## Crystals of four elements with their calculated band gaps

Listed are 18 crystals of four elements and their band gaps. The calculations used r2SCANh and were carried out in VASP 6.6.1. Relaxation of the structures was done earlier, using r2SCAN. The mean atomic mass comes from the formula alone, not from the calculations.

```
crystal	structure	mean atomic mass (u)	band gap (eV)
Ga3In2As4P	R3m	76.95	0.901
Sc2AlInN4	C2/m	35.97	2.727
AlGa4InP6	P3m1	50.54	1.916
ScGa11Ge6O30	P1	35.99	4.308
Sr2ScNbO6	I4/m	40.91	4.341
Sc2TaNbO8	P2	40.98	5.041
KLaHf2O6	I-42m	63.10	5.438
Mg2ZnCdTe4	Cm	92.10	2.357
GaInCdO4	R3m	51.56	2.002
ZrTiPd2Sn2	P-4m2	98.23	0.954
KHf2BiO6	I-42m	70.11	3.533
KInP2S7	C2	40.03	3.190
Mg2ZnCdSe4	Cm	67.79	2.587
KScHf2O6	I-42m	53.70	4.548
BaTiSi3O9	P-6c2	29.53	4.664
Al2In3Sb3As2	R3m	91.35	0.300
Sn2Sb2Te3S2	Cm	103.10	0.494
CaCu2GeTe4	I-42m	93.77	1.298
```

- The band gap ranges from 0.300 eV for Al2In3Sb3As2 to 5.438 eV for KLaHf2O6.
- In most pairs of crystals, the one with the higher mean atomic mass has the smaller band gap.
- KLaHf2O6 and Sc2AlInN4 go against this. Although KLaHf2O6 has the higher mean atomic mass of the two (63.10 u and 35.97 u), its band gap of 5.438 eV is larger than the 2.727 eV of Sc2AlInN4.
- The mean atomic mass of Mg2ZnCdTe4 is 92.10 u, close to the 91.35 u of Al2In3Sb3As2. The band gap, however, is 2.357 eV for Mg2ZnCdTe4 and 0.300 eV for Al2In3Sb3As2.
- Of the crystals listed, 8 contain oxygen. Their mean band gap is 4.234 eV, while the remaining crystals average 1.672 eV.